**Formation energy, volume per atom and maximum atomic spin moment for crystals that contain lithium**

The data cover 17 crystals that contain lithium. Their formation energy, volume per atom and maximum atomic spin moment were computed in VASP 6.6.1 at the PBE+U level. The mean atomic mass is not a result of the calculations. It follows from the formula.

| crystal | structure | formation energy (eV/atom) | volume per atom (Å³) | max. spin moment of an atom (μB) | mean atomic mass (u) |
|---|---|---|---|---|---|
| Li3FeO3 | Pnma | -2.01 | 10.25 | 4.1 | 18 |
| Li2FeO2F | P-3m1 | -2.37 | 9.14 | 4.3 | 20 |
| LiMg6CrO8 | P4/mmm | -2.87 | 9.39 | 2.9 | 21 |
| LiMg6MnO8 | P4/mmm | -2.82 | 9.55 | 4.0 | 21 |
| LiMgFeF6 | P-31c | -3.18 | 10.97 | 4.4 | 22 |
| Li4Cr3NiO8 | C2/m | -2.19 | 9.09 | 2.9 | 23 |
| Li3Fe2CoO6 | C2/m | -1.89 | 8.99 | 4.3 | 24 |
| LiCr2F7 | C2/c | -3.08 | 11.70 | 2.9 | 24 |
| LiMn2O4 | Imma | -2.08 | 10.56 | 3.9 | 26 |
| Li2MnCdF7 | Imma | -2.73 | 13.64 | 3.8 | 29 |
| Li3VZn4O8 | C2/m | -1.97 | 9.68 | 0.0 | 29 |
| LiCoAsO4 | Pnma | -1.82 | 11.30 | 2.7 | 29 |
| Li3EuAl8 | Cmmm | -0.10 | 19.71 | 6.7 | 32 |
| LiMnSnO4 | Imma | -2.14 | 12.01 | 3.9 | 35 |
| LiCrPbF6 | P-31c | -3.00 | 14.36 | 2.9 | 42 |
| LiGd2RuO6 | P2_1/c | -2.85 | 11.85 | 6.8 | 52 |
| LiGdPt6O8 | Pm-3 | -1.33 | 12.45 | 6.8 | 91 |

In most cases, the crystal with the higher mean atomic mass also has the larger volume per atom. Some pairs break this pattern. Li3Fe2CoO6 and Li3FeO3 form an exception. The mean atomic mass of Li3Fe2CoO6 is 24 u, against 18 u for Li3FeO3. The volume per atom of Li3Fe2CoO6 is 8.99 Å³, which is smaller than the 10.25 Å³ of Li3FeO3.